This table gives maximum atomic spin moment, substitution energy and distance to the site's neighbours for 7 iron-doped crystals. They were computed in the unnamed code at the PBE level.

| crystal | crystal structure | defect | max. spin moment of an atom (μB) | substitution energy (eV) | mean distance to neighbours (Å) |
|---|---|---|---|---|---|
| TaWSe4 | – | Fe-doped, sheet, cell of 36 atoms | 0.00 | 1.5 | 2.446 |
| CoPdO2 | R-3m | Fe-doped, cell of 28 atoms | 0.96 | −0.2 | 1.917 |
| Al3Cu2PtIr2 | Cmm2 | Fe-doped, cell of 32 atoms | 2.73 | 0.7 | 2.677 |
| Mn2GaTlCo4 | R-3m | Fe-doped, cell of 32 atoms | 2.83 | 0.0 | 2.718 |
| SrTiO3 | cubic perovskite | Fe-doped, cell of 40 atoms | 3.01 | 6.2 | 1.951 |
| Ti2CoNiO6 | R3 | Fe-doped, cell of 40 atoms | 3.49 | −0.6 | 2.088 |
| MnAl2O4 | spinel | Fe-doped, cell of 56 atoms | 3.87 | 1.3 | 1.995 |

Fe-doped SrTiO3 has the highest substitution energy, 6.2 eV, while Fe-doped Ti2CoNiO6 has the lowest, −0.6 eV. The distance to the site's neighbours and the substitution energy show no clear relation in this table. Splitting the table gives a mean substitution energy of −0.3 eV for the 3 crystals that contain cobalt and 2.4 eV for all others.

The energies listed are for neutral defects. The pure elements serve as the source and sink of exchanged atoms.